**Crystals that contain nitrogen: mean nearest-neighbour distance and density**

Listed here are 12 crystals that contain nitrogen together with their mean nearest-neighbour distance and density, each value having been calculated at the vdW-DF-C09 level in SIESTA.

\begin{tabular}{lrrr}
\hline
crystal & structure & mean nearest-neighbour distance (Å) & density (g/cm³) \\
\hline
LiPbN & P4\_2/mmc & 2.1534 & 7.3 \\
HfTi3N4 & Pm-3m & 2.1547 & 7.8 \\
SrLi2PbN2 & Fmmm & 2.1642 & 5.3 \\
Sc2GaN3 & P-3m1 & 2.1936 & 5.2 \\
Al2GaB3N6 & Cm & 1.6216 & 3.7 \\
Al2In3N5 & Cm & 1.9811 & 5.8 \\
Si3N4 & P31c & 1.7432 & 3.1 \\
CdN2 & Pna2\_1 & 1.6938 & 6.5 \\
ZrHfN2 & P-6m2 & 2.2670 & 10.5 \\
GaIn4N5 & I-4 & 2.0728 & 6.6 \\
B2PN & Pmm2 & 1.5693 & 2.4 \\
Ta5MoN6 & P-6m2 & 2.2096 & 14.2 \\
\hline
\end{tabular}

A larger mean nearest-neighbour distance is usually accompanied by a higher density in this table. Not every pair follows the trend. Sc2GaN3, whose mean nearest-neighbour distance is larger than that of GaIn4N5 (2.1936 Å versus 2.0728 Å), has a density of 5.2 g/cm³, which is lower than the 6.6 g/cm³ found for GaIn4N5.